We ran PBE calculations in VASP 6.6.1 for 7 crystals of space group Pm that contain tin, and the table shows the resulting maximum atomic spin moment and lattice parameter b. Keep in mind that the mean atomic mass comes from the chemical formula, not from the calculations. The calculations do not tell us which of these crystals can be made, and a few of them have only been studied on paper.

```
crystal       max. spin moment of an atom (μB)  mean atomic mass (u)  b (Å)
CoAg2Sn                                   1.48                    98   4.52
Mn4Co4Si3Sn                               3.08                    55   3.75
Ti18Fe5Sn4                                0.00                    60   3.11
Zr18Co5Sn4                                0.00                    89   3.39
CoNi3Ag2Sn2                               1.38                    86   4.43
Hf18Co5SiSn3                              0.00                   144   3.36
Fe3Mo3GeSn                                2.27                    81   4.48
```

As a rule of thumb for this set, the larger the maximum atomic spin moment, the larger the lattice parameter b, with some exceptions. One exception is Mn4Co4Si3Sn. Its maximum atomic spin moment is larger than that of CoAg2Sn (3.08 μB against 1.48 μB), yet its lattice parameter b is smaller (3.75 Å against 4.52 Å).